# Crystals that contain zirconium: mean nearest-neighbour distance, minimum optical phonon frequency, maximum zone-centre phonon frequency without LO shift and density

What we had here were 10 crystals that contain zirconium, and for each of them we calculated the mean nearest-neighbour distance, minimum optical phonon frequency, maximum zone-centre phonon frequency without LO shift and density with PBE+D3(BJ), using the unnamed plane-wave code.

```
crystal,mean nearest-neighbour distance (Å),min. optical phonon at Γ (cm⁻¹),"max. phonon at Γ, no LO shift (cm⁻¹)",density (g/cm³)
Zr2CS2 (I4/mmm),2.393,71,522.29,4.332
ZrHf2TiS8 (P2/m),2.497,24,337.72,4.989
SrZrBr2O2 (P4mm),2.493,-53,520.92,5.078
ZrZnBr2O2 (P4mm),2.391,-77,583.50,5.400
ZrHfF8 (P2),2.123,101,543.88,5.561
ZrHfSnSe6 (P312),2.686,39,237.02,6.358
ZrPbBr2O2 (P4mm),2.505,-49,506.28,6.629
ZrHfSe4 (C2/m),2.671,59,237.01,6.665
ZrPtSe4 (P2/c),2.567,-55,258.54,7.400
ZrGeTe (P4/nmm),2.846,95,243.88,7.649
```

When we lined up mean nearest-neighbour distance against density, the crystals with a larger mean nearest-neighbour distance mostly had a higher density too, though not in every case. Take ZrHf2TiS8 and ZrHfF8. ZrHf2TiS8 had a larger mean nearest-neighbour distance (2.497 Å vs. 2.123 Å) but a lower density (4.989 g/cm³ vs. 5.561 g/cm³), which went against the trend. We saw the same thing again with ZrHfSnSe6 and ZrPtSe4. Of the two, ZrHfSnSe6 had the larger mean nearest-neighbour distance (2.686 Å versus 2.567 Å), and still it had the lower density, 6.358 g/cm³ versus 7.400 g/cm³. We grouped together the 3 crystals that contain selenium. Their density averaged 6.808 g/cm³, while the other crystals averaged 5.663 g/cm³. When we listed the phonon frequencies, we gave imaginary ones a minus sign. So a negative value in that table meant the structure was not stable in this form.